Films with (110) faces: calculated surface energy, mean nearest-neighbour distance, ionisation energy and band gap

The table lists the surface energy, mean nearest-neighbour distance, ionisation energy and band gap of 7 films with (110) faces. All values were calculated with PBEsol in Quantum ESPRESSO 7.5.

| crystal | crystal structure | film | surface energy (J/m²) | mean nearest-neighbour distance (Å) | ionisation energy (eV) | band gap (eV) |
|---|---|---|---|---|---|---|
| InCuSe2(110) | I-42d | 4.1 Å | 0.4 | 2.42 | 5.331 | 1.3 |
| CdS(110) | zinc blende | 8.3 Å | 0.4 | 2.47 | 5.989 | 1.6 |
| TiO2(110) | rutile | 6.5 Å | 0.4 | 1.85 | 7.531 | 2.4 |
| InAs(110) | zinc blende | 4.3 Å | 0.5 | 2.59 | 5.090 | 1.5 |
| AlSb(110) | zinc blende | 4.4 Å | 0.5 | 2.61 | 5.165 | 1.4 |
| ZrNF(110) | half-Heusler | 9.1 Å | 1.1 | 2.14 | 4.912 | 2.9 |
| YNbO4(110) | C2/c | 9.5 Å | 1.1 | 1.94 | 5.343 | 3.4 |

At 3.4 eV, the band gap of YNbO4(110) is the largest in the set. At 1.3 eV, that of InCuSe2(110) is the smallest. Where the band gap is larger, the mean nearest-neighbour distance is usually smaller. The trend does not hold for InAs(110) relative to InCuSe2(110). The band gap is larger for InAs(110) (1.5 eV) than for InCuSe2(110) (1.3 eV). The mean nearest-neighbour distance of InAs(110) (2.59 Å) is nonetheless larger than that of InCuSe2(110) (2.42 Å).